The table lists the ionisation energy, surface energy and band gap of 18 films with (110) faces that contain selenium, calculated with PBEsol in VASP 6.6.1.

\begin{tabular}{lrrrrr}
\hline
crystal & crystal structure & film & ionisation energy (eV) & surface energy (J/m²) & band gap (eV) \\
\hline
MgSe(110) & zinc blende & 16.8 Å & 6.304 & 0.5 & 2.6 \\
MgCdSe2(110) & I-42d & 10.6 Å & 5.996 & 0.4 & 1.9 \\
LiInSe2(110) & I-42d & 4.2 Å & 5.987 & 0.3 & 2.3 \\
In2Se3(110) & Imm2 & 7.7 Å & 5.917 & 0.4 & 1.4 \\
SnSeS(110) & Imma & 5.3 Å & 5.678 & 0.3 & 1.0 \\
CdSe(110) & zinc blende & 6.4 Å & 5.619 & 0.4 & 1.5 \\
GaInTl2Se4(110) & P2/m & 6.8 Å & 5.483 & 0.2 & 1.2 \\
Mg2SeS(110) & P4/mmm & 13.3 Å & 5.424 & 0.4 & 2.2 \\
GaCuSe2(110) & I-42d & 13.8 Å & 5.085 & 0.4 & 0.8 \\
TlCuSe2(110) & I-42d & 8.3 Å & 4.936 & 0.4 & 0.2 \\
PbSe(110) & rock salt & 8.6 Å & 4.672 & 0.4 & 1.0 \\
Pb3TeSe2(110) & P2/m & 11.4 Å & 4.647 & 0.4 & 0.4 \\
Pb3Te2Se(110) & I4/mmm & 9.5 Å & 4.473 & 0.3 & 0.6 \\
GePbSeS(110) & Pmn2\_1 & 7.6 Å & 4.260 & 0.4 & 0.6 \\
Sn4PbSe5(110) & I4/mmm & 12.0 Å & 4.093 & 0.2 & 0.4 \\
KNaSe(110) & half-Heusler & 12.9 Å & 3.989 & 0.2 & 1.8 \\
Rb2Se3(110) & Cmc2\_1 & 12.5 Å & 3.947 & 0.2 & 0.9 \\
Cs2Pt3Se2S2(110) & Fmm2 & 5.6 Å & 3.448 & 0.7 & 0.3 \\
\hline
\end{tabular}

Among these crystals, the band gap is largest for MgSe(110) (2.6 eV) and smallest for TlCuSe2(110) (0.2 eV). Most crystals with a higher ionisation energy also show a larger band gap.

An exception appears when GaCuSe2(110) is compared with KNaSe(110). With an ionisation energy of 5.085 eV against 3.989 eV, GaCuSe2(110) has the higher ionisation energy, while its band gap (0.8 eV) is smaller than that of KNaSe(110) (1.8 eV). With an ionisation energy of 5.483 eV, GaInTl2Se4(110) is close to Mg2SeS(110) at 5.424 eV. The band gap of GaInTl2Se4(110), 1.2 eV, differs clearly from the 2.2 eV of Mg2SeS(110). The mean band gap is 2.2 eV for the 3 crystals that contain magnesium and 1.0 eV for the others.